For 13 crystals of space group R-3m, the minimum optical phonon frequency and volume per atom were calculated with PBE using CP2K, and the results are collected in the table below.

```
crystal  min. optical phonon at Γ (cm⁻¹)  volume per atom (Å³)
CsLaCl4                            40.34                 34.99
RbLaCl4                            47.25                 32.94
Pb2TeS                             30.01                 31.17
LiAlTe2                            61.07                 24.97
SnP3                               74.51                 21.97
BaSrF4                             77.86                 18.99
Zn2SeS                           -117.30                 18.07
SnC                                79.99                 17.37
Ta2SiC                            116.17                 14.05
Hf2CN                             124.67                 12.04
ScTaC2                            179.57                 11.65
ScAlN2                            209.69                  9.98
LiCoO2                            225.82                  8.29
```

Of the crystals listed, CsLaCl4 has the largest volume per atom, at 34.99 Å³, and LiCoO2 the smallest volume per atom, at 8.29 Å³. The minimum optical phonon frequency and the volume per atom broadly move in opposite directions: entries whose minimum optical phonon frequency is higher mostly have a volume per atom that is smaller. An exception is RbLaCl4 compared with Zn2SeS: although the minimum optical phonon frequency of RbLaCl4 is higher (47.25 cm⁻¹ against -117.30 cm⁻¹), its volume per atom is larger (32.94 Å³ against 18.07 Å³). Negative frequencies in the table denote imaginary modes. Where one appears, the structure is not stable in the form given.